### Crystals of space group I4/mmm: density of states near the Fermi level and Fermi velocity

This log entry collects the density of states near the Fermi level and Fermi velocity of 16 crystals of space group I4/mmm, calculated at the r2SCAN level in GPAW. Structures were relaxed beforehand with PBEsol. The mean atomic mass is not a calculated result but follows directly from the formula.

| crystal | DOS within 0.2 eV of the Fermi level (states/eV per atom) | mean Fermi velocity (×10⁵ m/s) | mean atomic mass (u) |
|---|---|---|---|
| HfAu2 | 0.46 | 3.1 | 190.8 |
| Au3Pd | 0.30 | 10.0 | 174.3 |
| ZrAu2 | 0.52 | 2.5 | 161.7 |
| W2Mo | 0.46 | 7.9 | 154.5 |
| TiAu2 | 0.44 | 3.2 | 147.3 |
| NiW2 | 1.27 | 2.1 | 142.1 |
| WMo2 | 0.51 | 7.6 | 125.2 |
| TaMo2 | 0.40 | 8.3 | 124.3 |
| WGe2 | 0.22 | 4.7 | 109.7 |
| Cu2Ir | 0.82 | 4.0 | 106.4 |
| Sc3Pb | 1.20 | 2.0 | 85.5 |
| Fe2CoPd | 0.82 | 3.6 | 69.3 |
| Al3W | 0.60 | 4.3 | 66.2 |
| ZnCu2 | 0.28 | 11.0 | 64.2 |
| Cu | 0.29 | 11.4 | 63.5 |
| Al3Cu | 0.32 | 13.2 | 36.1 |

There is a general tendency for a higher Fermi velocity to come with a lower density of states near the Fermi level. Not every pair follows the tendency. The Fermi velocity of Al3Cu is higher than that of WGe2 (13.2 ×10⁵ m/s versus 4.7 ×10⁵ m/s), while its density of states near the Fermi level of 0.32 states/eV per atom is higher than the 0.22 states/eV per atom of WGe2. As the varied element moves down its group (TiAu2 0.44 states/eV per atom, ZrAu2 0.52 states/eV per atom, HfAu2 0.46 states/eV per atom), the density of states near the Fermi level changes direction along the way. Range of density of states near the Fermi level: from 0.22 states/eV per atom for WGe2 up to 1.27 states/eV per atom for NiW2.